## Bulk modulus and mean nearest-neighbour distance of crystals of three elements

The bulk modulus and mean nearest-neighbour distance given below for 15 crystals of three elements come from calculations with LDA in the unnamed plane-wave code.

| crystal | structure | bulk modulus (GPa) | mean nearest-neighbour distance (Å) |
|---|---|---|---|
| NaCoO2 | R-3m | 168.91 | 1.9954 |
| PdAsP | Cc | 111.73 | 2.3082 |
| Ti6C5N | C2/m | 290.18 | 2.1189 |
| CoNiPt4 | P4/mmm | 279.18 | 2.5711 |
| MgIn2O4 | spinel | 152.14 | 2.0522 |
| ZnHgPd6 | P-6m2 | 197.58 | 2.7132 |
| ZrNb3O8 | Cmmm | 253.91 | 2.0166 |
| Si3GeC2 | I-4m2 | 150.24 | 2.0004 |
| AgNO3 | R-3c | 61.24 | 1.4717 |
| In2AsP | R3m | 63.68 | 2.5516 |
| LiCoO2 | R-3m | 173.15 | 1.9278 |
| Ba2I2O | Ibam | 31.03 | 2.8810 |
| AlInO3 | R3c | 194.00 | 1.9157 |
| Mg4AgAu3 | Im-3m | 98.27 | 2.7888 |
| ZnCdTe2 | P-4m2 | 50.45 | 2.6510 |

Across the table, the bulk modulus ranges from 31.03 GPa for Ba2I2O to 290.18 GPa for Ti6C5N. Sorting the crystals by bulk modulus gives no clear ordering of the mean nearest-neighbour distance. ZnHgPd6 and AlInO3 have nearly the same bulk modulus (197.58 GPa and 194.00 GPa), yet their mean nearest-neighbour distance differs clearly, 2.7132 Å against 1.9157 Å.